Listed below are 13 crystals of space group R3 that contain oxygen, each with its formation energy and band gap as calculated with PBE in Quantum ESPRESSO.

```
crystal    formation energy (eV/atom)  band gap (eV)
FeNi2SbO6                      -0.978            0.0
YAl3O6                         -3.043            5.0
YGa2BiO6                       -2.043            2.8
Cr2BiAsO6                      -1.370            0.3
LaScBi2O6                      -2.283            3.0
Y2ScInO6                       -2.996            3.7
LuGa3O6                        -2.223            2.7
La5ScO9                        -3.390            3.8
Mn2InBiO6                      -1.479            0.0
LiTa2AuO6                      -2.170            1.5
YGa3O6                         -2.184            2.7
YIn3O6                         -2.036            1.9
Y2AlGaO6                       -2.811            3.4
```

In the series YAl3O6 5.0 eV, YGa3O6 2.7 eV, YIn3O6 1.9 eV, the band gap decreases steadily from one member to the next. Where the formation energy is higher, the band gap is usually smaller. One exception is YGa2BiO6: its formation energy is higher than that of LuGa3O6 (-2.043 eV/atom against -2.223 eV/atom), yet its band gap, 2.8 eV, is larger than that of LuGa3O6, 2.7 eV.